The following minimum direct gap, ionisation energy and electron affinity of 11 films with (100) faces were calculated with SIESTA at the AM05 level.

```
crystal	crystal structure	film	minimum direct gap (eV)	ionisation energy (eV)	electron affinity (eV)
ZrHfO4(100)	P2_1	10.1 Å	3.42	6.8	3.49
Ga2O3(100)	–	12 Å, Ga at the surface	2.02	7.1	5.06
Ga3InO6(100)	–	12 Å, In at the surface	2.06	6.8	4.80
BaIF(100)	P4/nmm	9.2 Å	4.33	5.0	0.66
NbCuO3(100)	C2/m	10.2 Å	1.50	5.7	4.16
Zn5TeSe2S2(100)	I-4m2	6.1 Å	1.78	5.1	3.37
SrZnNF(100)	P4/nmm	7.3 Å	1.16	4.2	3.09
AlGa3O6(100)	–	12 Å, Al at the surface	2.36	6.8	4.43
Cd2SeS(100)	Pmn2_1	4.3 Å	2.29	5.8	3.48
TiSnO4(100)	I-4m2	5.8 Å	2.25	6.3	4.23
GaIn4As4P(100)	I-4m2	4.2 Å	1.36	5.0	3.63
```

- Among these crystals, the highest ionisation energy belongs to Ga2O3(100) and the lowest ionisation energy to SrZnNF(100).
- The ionisation energy tends to follow the electron affinity: a larger electron affinity usually comes with a higher ionisation energy.
- The tendency does not hold for NbCuO3(100) and ZrHfO4(100). With a larger electron affinity (4.16 eV against 3.49 eV), NbCuO3(100) still has a lower ionisation energy (5.7 eV against 6.8 eV).
- GaIn4As4P(100) is also an exception: its electron affinity of 3.63 eV is larger than the 3.48 eV of Cd2SeS(100), yet its ionisation energy of 5.0 eV is lower than that of Cd2SeS(100) (5.8 eV).
- For the 6 crystals that contain oxygen, the mean ionisation energy comes to 6.6 eV, while the other crystals give 5.0 eV.